### Crystals that contain tin: mean nearest-neighbour distance and density

For 17 crystals that contain tin, the mean nearest-neighbour distance and density were calculated with PET-OMAD-S using UPET. The results are given below. No calculation is involved in the mean atomic mass, which is determined by the formula.

```
crystal           structure  mean nearest-neighbour distance (Å)  mean atomic mass (u)  density (g/cm³)
Au5Sn                   R32                                2.889                   184             17.2
Ir5Sn7                 I4mm                                2.643                   149             12.6
CuPd3Sn2               Immm                                2.661                   103             10.3
SnPb2S3                Immm                                2.897                   105              7.0
SnPb2S3              I4/mmm                                2.890                   105              7.0
CaSn3            Cu3Au type                                3.313                    99              6.4
Si2SnPbC2                Cm                                2.085                    68              6.2
SnSiO4              P-42_1m                                1.833                    35              5.9
SiSn2C                P-4m2                                2.331                    69              5.5
Ti3Sn3N8                P-6                                1.939                    44              4.8
Mg2SnO4                Imma                                2.023                    33              4.7
KSnI3      cubic perovskite                                3.301                   108              3.9
SnO2                 P6_222                                1.932                    50              3.7
Ge2SnO6                C222                                1.759                    40              3.6
Li5AlAgSn               R3m                                2.729                    36              3.6
Si6SnC                P-42m                                2.151                    37              3.4
Si8GeSn                 R3m                                2.377                    42              3.2
```

At 3.313 Å, the mean nearest-neighbour distance of CaSn3 is the largest in the set. That of Ge2SnO6, 1.759 Å, is the smallest. Crystals with a higher mean atomic mass tend to have a larger mean nearest-neighbour distance. Si2SnPbC2 and Li5AlAgSn run against this tendency: Si2SnPbC2 has the higher mean atomic mass (68 u against 36 u), yet its mean nearest-neighbour distance is smaller (2.085 Å against 2.729 Å).